Computed volume per atom and formation energy for crystals that contain germanium

This table brings together 10 crystals that contain germanium and their volume per atom and formation energy. The numbers come from r2SCAN calculations run in VASP 6.6.1.

| crystal | structure | volume per atom (Å³) | formation energy (eV/atom) |
|---|---|---|---|
| GeSnC | Imm2 | 17.39 | 0.5992 |
| Si4Ge4SnC | R3m | 20.54 | 0.3022 |
| Si5GeC2 | Cmm2 | 15.10 | 0.2973 |
| Al3Ge2 | P4/mbm | 17.46 | 0.2705 |
| CaGeCO | P3m1 | 17.16 | −0.0165 |
| Cd4GeSn3As8 | C2 | 27.66 | −0.1839 |
| Ga4SiGeSe2 | I-4 | 23.45 | −0.3294 |
| Pd3PtSi3Ge | Cc | 15.21 | −0.5253 |
| Si3Ge3N8 | R-3m | 9.12 | −0.6426 |
| SrGeS3 | cubic perovskite | 21.90 | −0.8945 |

We looked for a connection between the volume per atom and the formation energy in these data, but there is no clear one. The 4 crystals that contain carbon have a mean formation energy of 0.2955 eV/atom. The others average −0.3842 eV/atom. GeSnC and CaGeCO are almost twins in volume per atom (17.39 Å³ and 17.16 Å³) but not in formation energy, where they reach 0.5992 eV/atom and −0.0165 eV/atom.